The c-axis Drude plasma energy, shear modulus and c-axis product of resistivity and mean free path of crystals that contain gold, calculated

Listed below are 15 crystals that contain gold with their c-axis Drude plasma energy, shear modulus and c-axis product of resistivity and mean free path. All values were calculated with PBEsol, using the unnamed code.

```
crystal	structure	c-axis Drude plasma energy (eV)	shear modulus (GPa)	c-axis product of resistivity and mean free path (×10⁻¹⁶ Ω m²)
InCu2Au	P-3m1	6.89	22	11.4
AlGaAu	R-3m	7.74	30	10.2
In2Au2Sn	P-3m1	7.29	9	11.3
InCuAu2	I4/mmm	9.19	19	7.9
Ni3AuSn2	P6/mmm	6.18	53	9.4
NiAuPdSn	P3m1	4.24	14	14.4
AgAu	P4/mmm	8.38	35	9.8
Y3Zn2Au	P4/mmm	2.93	36	18.8
AgAu2Sn	P4/mmm	6.96	24	11.3
AlAu2	I4/mmm	6.31	30	14.5
NiAuSn4	P4/mmm	6.60	13	10.6
Cu2AgAu	I4/mmm	8.48	38	8.0
ZrAu2	I4/mmm	2.09	36	42.1
In2AuPd2	P3m1	4.83	27	17.1
NaAu2	P6/mmm	8.67	24	9.1
```

No clear pattern links the shear modulus to the c-axis Drude plasma energy among these crystals. The 4 crystals that contain indium have a mean shear modulus of 19 GPa. The others average 30 GPa.